The table below lists the density of states near the Fermi level and maximum atomic spin moment of 8 crystals that contain iron, which I calculated with PBEsol in VASP 6.6.1. Structural relaxation was done separately, with PBE, before the calculations reported here. Mean atomic mass is fixed by the formula, so it is not a result of these calculations.

| crystal | DOS within 0.2 eV of the Fermi level (states/eV per atom) | max. spin moment of an atom (μB) | mean atomic mass (u) |
|---|---|---|---|
| MnFeCoPd (Amm2) | 0.9 | 3.54 | 69.0 |
| Fe2Co3Ni5 (P4/mmm) | 1.4 | 2.79 | 58.2 |
| FeCo2Ni (C2/m) | 1.1 | 2.60 | 58.1 |
| MnFeCo6 (Fm-3m) | 1.5 | 2.57 | 58.0 |
| FeNi (R-3m) | 0.9 | 2.53 | 57.3 |
| MnFe2Ni3 (P2/m) | 0.8 | 3.24 | 57.1 |
| SrHfFe2O6 (P4/mmm) | 0.5 | 2.06 | 47.4 |
| FePdB2 (Amm2) | 0.4 | 1.51 | 46.0 |

Mean atomic mass and maximum atomic spin moment broadly move together. Most crystals with a higher mean atomic mass also have a larger maximum atomic spin moment. Not every crystal fits. Compared with MnFe2Ni3, FeCo2Ni has a higher mean atomic mass (58.1 u versus 57.1 u) but a smaller maximum atomic spin moment (2.60 μB versus 3.24 μB).